For 11 crystals that contain silver, the table gives the minimum direct gap, elastic constant C12 and Young's modulus. These are calculated values, obtained with PBEsol in VASP.

```
crystal	structure	minimum direct gap (eV)	C12 (GPa)	Young's modulus (GPa)
Cs3AgO	P6_3/mmc	1.523	4.4	10
K2AgI3	P-3m1	2.417	20.2	12
Cu3AgBr4	P-43m	0.384	46.0	22
AgCl	rock salt	3.067	46.7	22
Cs2YAgF6	Fm-3m	3.409	35.6	33
Li2Ag2TeSe	P4mm	0.282	15.6	43
ZnAg2SiS4	I-4	1.677	66.5	57
BeAg2SnS4	I-42m	0.271	60.6	60
CdCuAgSiS4	I-4	0.905	71.0	64
AlAgS2	P3m1	1.887	52.7	94
YZnAgP2	P3m1	0.662	58.8	111
```

As a rule, the Young's modulus is higher where the elastic constant C12 is higher, with some exceptions. Compare ZnAg2SiS4 and AlAgS2. The elastic constant C12 is higher for ZnAg2SiS4 (66.5 GPa against 52.7 GPa), but the Young's modulus of ZnAg2SiS4 is lower (57 GPa against 94 GPa), contrary to the trend. Of all the crystals listed, YZnAgP2 has the highest Young's modulus (111 GPa) and Cs3AgO the lowest (10 GPa).